Calculated distance to the site's neighbours, substitution energy, gap between filled and empty levels and change in volume per atom of germanium-doped crystals that contain nitrogen

Here you will find 6 germanium-doped crystals that contain nitrogen with their distance to the site's neighbours, substitution energy, gap between filled and empty levels and change in volume per atom, each value calculated using r2SCAN as implemented in the unnamed plane-wave code.

| crystal | crystal structure | defect | mean distance to neighbours (Å) | substitution energy (eV) | gap between filled and empty levels (eV) | change in volume (%) |
|---|---|---|---|---|---|---|
| Si2CN4 | Aea2 | Ge-doped, cell of 28 atoms | 1.649 | 2.989 | 3.11 | -2.179 |
| CdCN2 | R-3m | Ge-doped, cell of 64 atoms | 1.673 | 3.197 | 2.02 | 1.539 |
| Mg2InPN4 | Pmn2_1 | Ge-doped, cell of 64 atoms | 1.892 | 1.396 | 0.22 | -0.604 |
| MgGa2SiN4 | I-42m | Ge-doped, cell of 40 atoms | 1.912 | 2.995 | 0.00 | 0.861 |
| Al3GaIn2N6 | P3m1 | Ge-doped, cell of 36 atoms | 2.417 | 5.104 | 0.00 | 4.604 |
| GaAlN2 | P3m1 | Ge-doped, cell of 48 atoms | 2.223 | 6.894 | 0.00 | 3.527 |

The distance to the site's neighbours mostly runs against the gap between filled and empty levels. Crystals whose gap between filled and empty levels is larger generally show a smaller distance to the site's neighbours. For the 3 entries that contain gallium, the gap between filled and empty levels averages 0.00 eV. For all other entries the average is 1.78 eV.